Computed values of density of states near the Fermi level and maximum atomic spin moment for films with (111) faces

For this report, the density of states near the Fermi level and maximum atomic spin moment of 9 films with (111) faces were calculated with r2SCAN using VASP 6.6.1, and the results are collected in the following table. Before these calculations, the structures of the crystals had been relaxed with a different method, PBEsol.

| crystal | crystal structure | film | DOS within 0.2 eV of the Fermi level (states/eV per atom) | max. spin moment of an atom (μB) |
|---|---|---|---|---|
| Fe3W(111) | Cu3Au type | 6.2 Å | 1.243 | 2.2 |
| Ni(111) | fcc | 4.0 Å | 1.205 | 0.8 |
| Fe3Pt(111) | Cu3Au type | 6.4 Å | 1.051 | 3.1 |
| Fe3Ni(111) | Cu3Au type | 6.0 Å | 1.010 | 3.0 |
| Fe7Ru2(111) | – | 7 Å, Ru at the surface | 0.961 | 2.8 |
| Co3Pt(111) | Cu3Au type | 4.2 Å | 0.866 | 2.1 |
| MnPt3(111) | – | 9 Å, Mn at the surface | 0.833 | 4.2 |
| Fe(111) | – | 7 Å, Fe at the surface | 0.740 | 3.0 |
| AlNi3(111) | Cu3Au type | 6.1 Å | 0.727 | 0.5 |

Of all the crystals in the table, MnPt3(111) has the largest maximum atomic spin moment at 4.2 μB, while AlNi3(111) has the smallest maximum atomic spin moment at 0.5 μB. There is no clear link between the density of states near the Fermi level and the maximum atomic spin moment in the data collected here. The crystals Fe(111) and AlNi3(111) show that a similar density of states near the Fermi level does not mean a similar maximum atomic spin moment, since their density of states near the Fermi level values are 0.740 states/eV per atom and 0.727 states/eV per atom but their maximum atomic spin moment values are 3.0 μB and 0.5 μB.